Volume per atom, density and band gap of crystals of space group R3m that contain tellurium from calculation

In the following table you will find 16 crystals of space group R3m that contain tellurium together with their volume per atom, density and band gap. All of these numbers were calculated with r2SCAN+rVV10 in the unnamed code.

```
crystal,volume per atom (Å³),density (g/cm³),band gap (eV)
SnPbTeSe2,29.190,6.957,0.00
Hg2TeSe,31.847,7.922,0.00
NbTe2,27.116,7.106,0.00
GeSb2Te4,31.174,6.290,0.26
Cd3Hg2Te5,34.658,6.595,0.27
Ge2BiSbTe5,31.070,6.615,0.29
GeBiSbTe4,31.849,6.806,0.38
BiSbTe2S,30.871,6.649,0.44
BiSbTe3,33.905,6.989,0.49
SnBiSbTe4,33.311,6.835,0.54
Mo2TeSeS2,20.344,6.293,0.56
Ge4SnTe4Se,27.353,6.062,0.58
Cd2TeSe,31.415,5.701,0.62
ZnInAsTe,28.183,5.637,0.66
La4Te3S3,33.707,5.097,1.19
ZnBe3Te3S,21.558,4.884,2.14
```

If I take the 4 crystals that contain sulfur, their band gaps average 1.08 eV. For the rest of the table the average is 0.34 eV. As a tendency, the band gap falls as the density rises in this table. Compare SnBiSbTe4 with GeSb2Te4. Although SnBiSbTe4 has the higher density, 6.835 g/cm³ against 6.290 g/cm³, its band gap of 0.54 eV is larger than that of GeSb2Te4, 0.26 eV.